# Calculated distance to the site's neighbours and change in volume per atom of point defects in crystals that contain scandium

The distance to the site's neighbours and change in volume per atom of 9 point defects in crystals that contain scandium follow, all computed in SIESTA with LDA.

| crystal | crystal structure | defect | mean distance to neighbours (Å) | change in volume (%) |
|---|---|---|---|---|
| ScNbSe2S2 | P3m1 | 12.5% Cl | 2.563 | −0.1 |
| Sc2GeSb2Se7 | P-3m1 | 4.76% I | 3.168 | 0.9 |
| ScTaSi2O8 | I-4m2 | 16.7% Al | 1.720 | 1.3 |
| ScAlGa2O6 | R3 | 8.33% N | 2.013 | 1.3 |
| Sc3Al2N5 | Immm | 10% C | 2.132 | 1.3 |
| Ca2Sc2P2C | P-6m2 | 25% Ge | 2.967 | 1.5 |
| Y2Sc3N5 | Immm | 20% C | 2.339 | 2.2 |
| YSc2In2N5 | R-3m | 20% C | 2.392 | 2.3 |
| Sc5InN6 | P-3m1 | 16.7% Si | 2.789 | 10.5 |

The largest change in volume per atom belongs to Sc5InN6 with 16.7% Si (10.5 %), the smallest to ScNbSe2S2 with 12.5% Cl (−0.1 %). Knowing the distance to the site's neighbours of a crystal here says little about its change in volume per atom. Crystals that contain nitrogen (4 in the table) average 4.1 % in change in volume per atom, against 1.0 % for the others.